## Results for crystals that contain arsenic: band gap, effective hole mass and formation energy

The following table covers 11 crystals that contain arsenic. It shows their calculated band gap, effective hole mass and formation energy, obtained with PBEsol in VASP.

| crystal | band gap (eV) | hole mass (mₑ) | formation energy (eV/atom) |
|---|---|---|---|
| AlIn4As2P3 (Cm) | 0.564 | 0.1 | -0.255 |
| Al2Ga2SbAsP2 (P-4) | 0.915 | 0.2 | -0.337 |
| Ga10SbAs2P7 (Pm) | 0.525 | 0.2 | -0.324 |
| Al3InSbAsP2 (Pm) | 0.635 | 0.2 | -0.298 |
| RbYMg4As4 (P2/m) | 0.702 | 0.2 | -0.761 |
| Al8Sb4As3P (C2) | 1.103 | 0.2 | -0.269 |
| Al5InAs3P3 (P1) | 1.361 | 0.3 | -0.448 |
| Co4SbAs3S4 (R3) | 0.642 | 0.5 | -0.524 |
| Sr3As4 (Fdd2) | 0.517 | 0.9 | -0.965 |
| LaIn2AsO6 (P-3m1) | 1.180 | 2.2 | -1.826 |
| AgAsO2 (C2/m) | 1.815 | 3.1 | -0.726 |

Sorting the rows by effective hole mass reveals a pattern. Crystals whose effective hole mass is larger tend to have a formation energy that is lower, though not in every case. Al5InAs3P3 and RbYMg4As4 go against this tendency. Al5InAs3P3 has the larger effective hole mass of the two (0.3 mₑ and 0.2 mₑ), but its formation energy of -0.448 eV/atom is higher than that of RbYMg4As4, which is -0.761 eV/atom. For the effective hole mass, a mean of 0.2 mₑ holds for the 6 crystals that contain phosphorus, and a mean of 1.4 mₑ for the others.